I calculated the Fermi velocity, minimum optical phonon frequency, elastic constant C11 and volume per atom of 8 crystals that contain platinum with PBE, running SIESTA, and set out the values in the table below.

```json
[
  {"crystal": "LaPtSb", "structure": "P-6m2", "mean Fermi velocity (×10⁵ m/s)": 3.7, "min. optical phonon at Γ (cm⁻¹)": -52, "C11 (GPa)": 157.2, "volume per atom (Å³)": 26.1},
  {"crystal": "In2Pt", "structure": "antifluorite", "mean Fermi velocity (×10⁵ m/s)": 11.0, "min. optical phonon at Γ (cm⁻¹)": 126, "C11 (GPa)": 116.2, "volume per atom (Å³)": 22.9},
  {"crystal": "PdPtBiSb", "structure": "P3m1", "mean Fermi velocity (×10⁵ m/s)": 7.0, "min. optical phonon at Γ (cm⁻¹)": 75, "C11 (GPa)": 125.3, "volume per atom (Å³)": 22.7},
  {"crystal": "ZnPtGe2", "structure": "P-3m1", "mean Fermi velocity (×10⁵ m/s)": 7.6, "min. optical phonon at Γ (cm⁻¹)": 62, "C11 (GPa)": 108.3, "volume per atom (Å³)": 18.8},
  {"crystal": "ZnGa2Pt", "structure": "P-3m1", "mean Fermi velocity (×10⁵ m/s)": 8.5, "min. optical phonon at Γ (cm⁻¹)": 91, "C11 (GPa)": 78.3, "volume per atom (Å³)": 18.2},
  {"crystal": "PtMoSi", "structure": "half-Heusler", "mean Fermi velocity (×10⁵ m/s)": 2.3, "min. optical phonon at Γ (cm⁻¹)": 207, "C11 (GPa)": 192.9, "volume per atom (Å³)": 17.4},
  {"crystal": "LiMgPtSn", "structure": "F-43m", "mean Fermi velocity (×10⁵ m/s)": 9.6, "min. optical phonon at Γ (cm⁻¹)": 115, "C11 (GPa)": 114.9, "volume per atom (Å³)": 17.3},
  {"crystal": "Ni3Pt", "structure": "Cu3Au type", "mean Fermi velocity (×10⁵ m/s)": 2.6, "min. optical phonon at Γ (cm⁻¹)": 137, "C11 (GPa)": 260.0, "volume per atom (Å³)": 12.2}
]
```

The highest elastic constant C11 in the table belongs to Ni3Pt and the lowest to ZnGa2Pt. A higher Fermi velocity goes, in most cases, with a lower elastic constant C11. Consider In2Pt and ZnPtGe2. The Fermi velocity is 11.0 ×10⁵ m/s for In2Pt and 7.6 ×10⁵ m/s for ZnPtGe2, so In2Pt has the higher Fermi velocity. Its elastic constant C11, however, is higher: 116.2 GPa, as against 108.3 GPa. Readers of the table should take each negative phonon frequency as an imaginary frequency. A structure with one of these is not stable in the form shown.